Computed net spin moments per atom for crystals of space group P4/mmm that contain oxygen

Calculated net spin moments per atom for 12 crystals of space group P4/mmm that contain oxygen follow. Method: HSE06, program: the unnamed code. These calculations start from structures relaxed with PBE. The mass column is derived from the formula alone.

```
crystal    mean atomic mass (u)  net moment per atom (μB)
KTi2FeO6                  28.67                      0.50
RbYCr2O6                  37.44                      0.40
KLaCr2O6                  37.80                      0.40
BaCaMn2O6                 38.33                      0.60
LaYFe2O6                  43.55                      1.00
Ba2VPO6                   45.26                      0.20
K2IrMoO6                  46.24                      0.07
Ba2TiMnO6                 47.35                      0.30
Ba2VSbO6                  54.34                      0.18
Ba2VBiO6                  63.06                      0.13
TiRuPb2O6                 65.93                      0.20
RuSnPb2O6                 73.02                      0.20
```

The table shows mean atomic mass falling as net spin moment per atom rises. Crystals with a larger net spin moment per atom mostly have a lower mean atomic mass. Compare TiRuPb2O6 and K2IrMoO6: net spin moment per atom is 0.20 μB and 0.07 μB, mean atomic mass is 65.93 u and 46.24 u. So TiRuPb2O6 has the larger net spin moment per atom but the higher mean atomic mass. LaYFe2O6 is also an exception: it has the larger net spin moment per atom (1.00 μB against 0.40 μB for RbYCr2O6), yet its mean atomic mass is higher, at 43.55 u against 37.44 u.